**A table of crystals of space group P31m that contain nitrogen with their minimum direct gaps**

Here are 11 crystals of space group P31m that contain nitrogen together with their minimum direct gaps. These values are calculated, not measured: the method is HSE06@PBE, and the program is GPAW. The structures used here were relaxed beforehand with PBE. Unlike the other columns, the mean atomic mass was not calculated with the method above but worked out from the formula. Calculations like these do not show whether all of these crystals can be made, and some of them exist only on paper.

```
crystal     minimum direct gap (eV)  mean atomic mass (u)
Ga6AsN5                       1.793                    47
B6Sb5N                        1.265                    57
AlB5N6                        6.531                    14
AlGa2In3N6                    1.468                    50
Al5GaN6                       4.947                    24
Al3GaIn2N6                    2.535                    39
B6As5N                        2.250                    38
AlGa5N6                       3.335                    38
Mg3Si2SnN6                    1.648                    28
B6P5N                         2.012                    19
Al5InN6                       4.175                    28
```

The largest minimum direct gap in the table belongs to AlB5N6 (6.531 eV). The smallest belongs to B6Sb5N (1.265 eV). As a rule, a higher mean atomic mass tends to come with a smaller minimum direct gap in this table, though not in every case. A departure from this is found for Al3GaIn2N6 and Mg3Si2SnN6. Although the mean atomic mass of Al3GaIn2N6 is higher (39 u versus 28 u), its minimum direct gap is larger (2.535 eV versus 1.648 eV). Among the crystals, 6 contain aluminium. Their minimum direct gap averages 3.832 eV, and that of the other crystals averages 1.794 eV. Going down the group in the series B6P5N 2.012 eV, B6As5N 2.250 eV, B6Sb5N 1.265 eV, the minimum direct gap shows no steady trend.